**Crystals of space group P3m1 compared by effective electron mass, volume per atom and effective hole mass**

Here we collect calculated effective electron mass, volume per atom and effective hole mass for 9 crystals of space group P3m1. The calculations used WC and were run in SIESTA 5.4.2.

| crystal | electron mass (mₑ) | volume per atom (Å³) | hole mass (mₑ) |
|---|---|---|---|
| LaLuO3 | 1.152 | 14.327 | 0.987 |
| LaScO3 | 1.019 | 13.604 | 1.964 |
| Al2GaB3N6 | 0.592 | 8.390 | 0.716 |
| ZnPb3Se4 | 0.427 | 33.144 | 0.524 |
| Be3HgSeS3 | 0.291 | 17.260 | 0.631 |
| MgZnS2 | 0.193 | 21.422 | 0.499 |
| Zn3HgSeS3 | 0.108 | 21.873 | 0.327 |
| MgZn2CdTe4 | 0.092 | 31.434 | 0.255 |
| ZnCd3Se4 | 0.067 | 27.328 | 0.193 |

Of all the crystals listed, ZnPb3Se4 has the largest volume per atom, at 33.144 Å³. The smallest value belongs to Al2GaB3N6, at 8.390 Å³. Crystals with a larger effective hole mass mostly have a smaller volume per atom, though this is a tendency and not a strict rule. ZnPb3Se4 and Zn3HgSeS3 go against this trend. ZnPb3Se4 has the larger effective hole mass of the two (0.524 mₑ against 0.327 mₑ), yet its volume per atom (33.144 Å³) is larger than that of Zn3HgSeS3 (21.873 Å³). The mean volume per atom is 27.040 Å³ for the 5 crystals that contain zinc and 13.395 Å³ for all others.